This memo covers 9 crystals of space group Fm-3m that contain niobium. For each one the table gives the transverse speed of sound, lattice parameter a and density, calculated with SevenNet-l3i5 in SevenNet 0.13.0.

| crystal | transverse speed of sound (km/s) | a (Å) | density (g/cm³) |
|---|---|---|---|
| Ta3Nb | 1.1 | 6.644 | 14.40 |
| NbW3 | 2.1 | 6.441 | 16.02 |
| NbAlPb2O6 | 3.1 | 7.941 | 8.36 |
| Ba2NbRuO6 | 3.3 | 8.222 | 6.75 |
| BaSrNb2O6 | 3.5 | 8.249 | 6.00 |
| Ba2TiNbO6 | 3.6 | 8.192 | 6.18 |
| K2NbBiO6 | 3.9 | 8.293 | 5.54 |
| Ca2NbAlO6 | 4.7 | 7.761 | 4.21 |
| K2NbSbO6 | 4.7 | 8.065 | 4.92 |

I find the highest density for NbW3, 16.02 g/cm³, and the lowest density for Ca2NbAlO6, 4.21 g/cm³. Crystals with a higher density tend to have a lower transverse speed of sound, though not in every case. Not every crystal fits. Compared with Ta3Nb, NbW3 has a higher density (16.02 g/cm³ versus 14.40 g/cm³) but a higher transverse speed of sound (2.1 km/s versus 1.1 km/s).